Calculated basal-plane product of resistivity and mean free path and Drude plasma energy of elemental crystals

This table gives calculated basal-plane product of resistivity and mean free path and Drude plasma energy for 12 elemental crystals. The calculations used PBE and were run in FLEUR. All structures had been relaxed with PBEsol before these calculations.

| crystal | basal-plane product of resistivity and mean free path (×10⁻¹⁶ Ω m²) | Drude plasma energy (eV) |
|---|---|---|
| Fe (hcp) | 4.701 | 6.988 |
| Ru (hcp) | 5.097 | 8.913 |
| Al (I4/mmm) | 5.105 | 12.398 |
| In (I4/mmm) | 6.646 | 10.776 |
| Re (hcp) | 6.870 | 7.741 |
| Zn (hcp) | 10.300 | 9.232 |
| Ti (hcp) | 12.347 | 3.960 |
| Lu (hcp) | 13.561 | 4.398 |
| Sc (hcp) | 13.638 | 3.955 |
| Y (hcp) | 14.131 | 4.138 |
| Hf (hcp) | 15.014 | 4.260 |
| Zr (hcp) | 15.079 | 4.129 |

Zr has the largest basal-plane product of resistivity and mean free path in the table, at 15.079 ×10⁻¹⁶ Ω m². Fe has the smallest basal-plane product of resistivity and mean free path, at 4.701 ×10⁻¹⁶ Ω m². On the whole, the Drude plasma energy drops as the basal-plane product of resistivity and mean free path rises, though not in every case. In and Fe are an exception. In has a larger basal-plane product of resistivity and mean free path than Fe (6.646 ×10⁻¹⁶ Ω m² and 4.701 ×10⁻¹⁶ Ω m²), but a higher Drude plasma energy (10.776 eV and 6.988 eV).